# Computed lattice parameter a and density for a set of crystals with the rock-salt structure

This table contains 8 crystals with the rock-salt structure. Their lattice parameter a and density were not taken from experiment but calculated with optB88-vdW in SIESTA. The mean atomic mass listed in the table follows from the formula of each crystal rather than from the computed results.

\begin{tabular}{lrrr}
\hline
crystal & a (Å) & mean atomic mass (u) & density (g/cm³) \\
\hline
NbN & 4.437 & 53.5 & 8.130 \\
CdO & 4.761 & 64.2 & 7.906 \\
NbC & 4.499 & 52.5 & 7.653 \\
BaSe & 6.641 & 108.2 & 4.906 \\
CaO & 4.817 & 28.0 & 3.332 \\
KI & 6.979 & 83.0 & 3.244 \\
KBr & 6.548 & 59.5 & 2.815 \\
KCl & 6.247 & 37.3 & 2.031 \\
\hline
\end{tabular}

- The density and the lattice parameter a largely run in opposite directions: the larger the lattice parameter a, the lower the density in most cases.
- Against this tendency, the density of BaSe (4.906 g/cm³) is higher than that of KCl (2.031 g/cm³), even though the lattice parameter a of BaSe (6.641 Å) is larger than that of KCl (6.247 Å).
- A mean density of 2.697 g/cm³ is obtained for the 3 crystals that contain potassium, compared with 6.385 g/cm³ for the others.